**Results table: density of states near the Fermi level and work function of films that contain carbon**

For 13 films that contain carbon, the density of states near the Fermi level and work function were calculated in SIESTA 5.4.2 at the PBE level and are listed below. Relaxation of the crystal structures had been carried out with PBEsol beforehand.

| crystal | crystal structure | film | DOS within 0.2 eV of the Fermi level (states/eV per atom) | work function (eV) |
|---|---|---|---|---|
| Zr3Hf2C2N3(010) | Immm | 4.6 Å | 0.25 | 2.10 |
| Y2CO(10-10) | R-3m | 4.0 Å | 0.51 | 2.18 |
| Zr4CN3(010) | C2/m | 6.5 Å | 0.46 | 2.71 |
| Nb4CN2(100) | I-4m2 | 8.8 Å | 0.53 | 3.02 |
| Zr2AlC(10-10) | P6_3/mmc | 8.5 Å | 0.60 | 3.17 |
| TaMoCN(11-20) | P-6m2 | 9.0 Å | 0.51 | 3.20 |
| HfTaNbC3(11-20) | P3m1 | 9.5 Å | 0.34 | 3.42 |
| NbVCN(11-20) | P3m1 | 7.2 Å | 0.78 | 3.57 |
| TaSiC2(11-20) | R3m | 9.6 Å | 0.24 | 3.77 |
| TaC(110) | zinc blende | 15.3 Å | 0.36 | 3.83 |
| TiWPC(11-20) | R3m | 4.7 Å | 0.54 | 4.08 |
| VSiC2(11-20) | R3m | 7.7 Å | 0.39 | 4.30 |
| TiC(001) | rock salt | 17.2 Å | 0.14 | 4.33 |

Density of states near the Fermi level and work function do not appear to be related in any clear way here.